Density and mean nearest-neighbour distance of crystals that contain selenium

For 9 crystals that contain selenium, this entry gives density and mean nearest-neighbour distance as obtained from SevenNet-0 calculations in SevenNet 0.13.0. Unlike the other columns, the mean atomic mass requires no calculation beyond the formula.

| crystal | mean atomic mass (u) | density (g/cm³) | mean nearest-neighbour distance (Å) |
|---|---|---|---|
| GaInSe3 (R3c) | 84.29 | 5.472 | 2.4707 |
| Zn3CdSeS3 (R3m) | 60.46 | 4.470 | 2.4137 |
| Zn4SeS3 (Cm) | 54.58 | 4.301 | 2.3760 |
| Zn5Se2S3 (Cm) | 58.10 | 4.481 | 2.3859 |
| Mg2Mn3AlSe8 (R-3m) | 62.30 | 4.529 | 2.5792 |
| Ge2Sb2Te2Se2S (Cm) | 92.66 | 5.112 | 2.6240 |
| NaMo3Se3 (P6_3/m) | 78.25 | 5.977 | 2.7245 |
| Rb2PbSeSO6 (R-3m) | 53.20 | 4.607 | 1.9860 |
| Cs2GaBSe6 (P2_1) | 82.02 | 4.081 | 2.5028 |

A higher mean atomic mass goes, on the whole, with a larger mean nearest-neighbour distance. Against the trend, GaInSe3 combines a higher mean atomic mass than Mg2Mn3AlSe8 (84.29 u versus 62.30 u) with a smaller mean nearest-neighbour distance (2.4707 Å versus 2.5792 Å). Of the crystals listed, NaMo3Se3 has the largest mean nearest-neighbour distance, 2.7245 Å, and Rb2PbSeSO6 the smallest, 1.9860 Å.